# Results for point defects in crystals that contain hafnium: outward shift of the neighbours and density of states near the Fermi level

We calculate outward shift of the neighbours and density of states near the Fermi level for 8 point defects in crystals that contain hafnium with PBE, using VASP 6.6.1, and list them below.

| crystal | crystal structure | defect | mean outward shift of neighbours (Å) | DOS within 0.4 eV of the Fermi level (states/eV per atom) |
|---|---|---|---|---|
| CaMg4Hf | P-6m2 | Mg vacancy (site 2 of 3), cell of 35 atoms | −0.104 | 0.97 |
| HfTi2N3 | I4/mmm | Hf-on-Ti antisite, cell of 30 atoms | 0.024 | 0.39 |
| HfTi2NbN4 | Pmm2 | Nb vacancy, cell of 31 atoms | 0.016 | 0.38 |
| Hf2TiN3 | C2/m | Hf-on-Ti antisite, cell of 36 atoms | 0.014 | 0.35 |
| Hf2TiCN2 | P3m1 | Hf-on-Ti antisite (next to 6 N), cell of 36 atoms | 0.026 | 0.28 |
| Zr2Hf3N5 | R-3m | Hf vacancy (site 1 of 2), cell of 29 atoms | 0.102 | 0.26 |
| HfTiCN | R3m | Hf vacancy, cell of 27 atoms | 0.090 | 0.20 |
| HfC | P6_3/mmc | C vacancy, cell of 31 atoms | 0.045 | 0.15 |

The outward shift of the neighbours ranges from −0.104 Å for the Mg vacancy in CaMg4Hf to 0.102 Å for the Hf vacancy in Zr2Hf3N5. As a rule, where the density of states near the Fermi level is higher, the outward shift of the neighbours is smaller. Compare the Hf-on-Ti antisite in HfTi2N3 with the Hf-on-Ti antisite in Hf2TiN3: the density of states near the Fermi level of the Hf-on-Ti antisite in HfTi2N3 is higher at 0.39 states/eV per atom (against 0.35 states/eV per atom), but its outward shift of the neighbours of 0.024 Å is larger than the 0.014 Å of the Hf-on-Ti antisite in Hf2TiN3.